The values in the table are computed ones: the density and volume per atom of 14 crystals that contain osmium, from SevenNet-0 runs in SevenNet. The mean atomic mass is included for reference and is simply worked out from the formula of each crystal.

```
crystal	density (g/cm³)	mean atomic mass (u)	volume per atom (Å³)
CaOsTeO2 (P4/mmm)	7.1	77.98	18.134
Nb3Os (Pm-3n)	11.2	117.24	17.377
HfOs (CsCl type)	17.7	184.36	17.326
ZrOs2 (P6_3/mmc)	15.3	157.23	17.078
ZrVMnOs (F-43m)	10.5	96.83	15.335
HfVMnOs (F-43m)	13.2	118.65	14.933
Os2P2NCl (Pc)	9.8	81.98	13.905
La3Fe4Os4B6 (Fmm2)	10.7	86.23	13.324
CoOs (WC type)	16.2	124.58	12.733
Os2Sb2O7 (Fd-3m)	9.1	66.91	12.177
TaOsAs2O8 (I-4)	7.5	54.08	11.972
In2Os2O7 (Fd-3m)	9.1	65.64	11.917
Li2NbOsO6 (R3)	6.1	39.30	10.718
LiOsO3 (R-3c)	7.9	49.03	10.245
```

- CaOsTeO2 has the largest volume per atom in the table, at 18.134 Å³, and LiOsO3 has the smallest volume per atom, at 10.245 Å³.
- The mean atomic mass and the volume per atom broadly move together here. Where the mean atomic mass is higher, the volume per atom is mostly larger too.
- An example that breaks the trend is CoOs, which has a higher mean atomic mass than CaOsTeO2 (124.58 u and 77.98 u) but a volume per atom that is smaller (12.733 Å³ and 18.134 Å³).
- If we split the table into the 6 crystals that contain oxygen and the rest, the mean volume per atom comes out at 12.527 Å³ and 15.251 Å³ respectively.